## Films that contain nickel and their calculated net spin moment per atom, density of states near the Fermi level and surface energy

For 11 films that contain nickel, the net spin moment per atom, density of states near the Fermi level and surface energy given here were obtained from PBEsol calculations carried out with GPAW.

| crystal | crystal structure | film | net moment per atom (μB) | DOS within 0.2 eV of the Fermi level (states/eV per atom) | surface energy (J/m²) |
|---|---|---|---|---|---|
| MnNiTe2(10-10) | P-3m1 | 13.9 Å | 0.821 | 0.541 | 0.545 |
| Co3Ni2(001) | C2/m | 3.9 Å | 1.381 | 1.532 | 2.991 |
| CoNiRu(11-20) | P3m1 | 5.1 Å | 0.721 | 1.679 | 2.838 |
| NiCu(100) | C2/m | 4.0 Å | 0.201 | 1.156 | 1.929 |
| FeCoNi(100) | C2/m | 6.0 Å | 1.678 | 0.933 | 2.322 |
| Fe2CoNi(100) | Pmma | 3.5 Å | 2.036 | 1.435 | 2.770 |
| CoNi(11-20) | WC type | 4.9 Å | 1.277 | 1.450 | 2.907 |
| FeNi2Pt(110) | Pmmm | 6.3 Å | 1.195 | 1.010 | 2.068 |
| Fe3Ni2(100) | C2/m | 5.7 Å | 1.860 | 1.136 | 2.521 |
| Ni3Pd(010) | P2_1/m | 3.6 Å | 0.655 | 1.631 | 2.284 |
| Fe2NiSi(110) | F-43m | 3.9 Å | 1.218 | 0.785 | 2.176 |

The density of states near the Fermi level and the surface energy tend to rise together: where the density of states near the Fermi level is higher, the surface energy is mostly higher too. This is not without exceptions. NiCu(100), whose density of states near the Fermi level of 1.156 states/eV per atom is higher than that of FeCoNi(100) (0.933 states/eV per atom), has a surface energy of 1.929 J/m², which is lower than the 2.322 J/m² of FeCoNi(100). A mean surface energy of 2.766 J/m² is found for the 5 crystals that contain cobalt, against 1.921 J/m² for all other entries. At one end of the range stands Co3Ni2(001), whose surface energy of 2.991 J/m² is the highest in the table, and at the other end MnNiTe2(10-10), with 0.545 J/m².